### Results for crystals that contain rhodium: density of states near the Fermi level and formation energy

The table covers 9 crystals that contain rhodium. Their density of states near the Fermi level and formation energy were obtained from calculations with RPBE in Quantum ESPRESSO. The mean atomic mass is not a result of the calculations. It follows from the formula.

| crystal | structure | mean atomic mass (u) | DOS within 0.2 eV of the Fermi level (states/eV per atom) | formation energy (eV/atom) |
|---|---|---|---|---|
| AlRh | CsCl type | 64.95 | 0.294 | -1.07 |
| Al2RhIr | P4/mmm | 87.27 | 0.321 | -0.99 |
| Al2CuRh | P4/mmm | 55.10 | 0.384 | -0.63 |
| Al2RhRu | P4/mmm | 64.49 | 0.409 | -0.89 |
| Al3RhRu2 | P-3m1 | 64.33 | 0.535 | -0.80 |
| Al3Ni2Rh | P-3m1 | 50.21 | 0.581 | -0.74 |
| InRh | CsCl type | 108.86 | 0.602 | -0.35 |
| MgRh | CsCl type | 63.61 | 0.643 | -0.43 |
| FeRh | CsCl type | 79.38 | 1.020 | -0.13 |

In the table, AlRh has the lowest formation energy, -1.07 eV/atom, and FeRh the highest, -0.13 eV/atom. Crystals with a higher density of states near the Fermi level tend to have a higher formation energy as well. Al3RhRu2 has a higher density of states near the Fermi level than Al2CuRh, 0.535 states/eV per atom against 0.384 states/eV per atom, but a lower formation energy, -0.80 eV/atom against -0.63 eV/atom. This runs against the trend.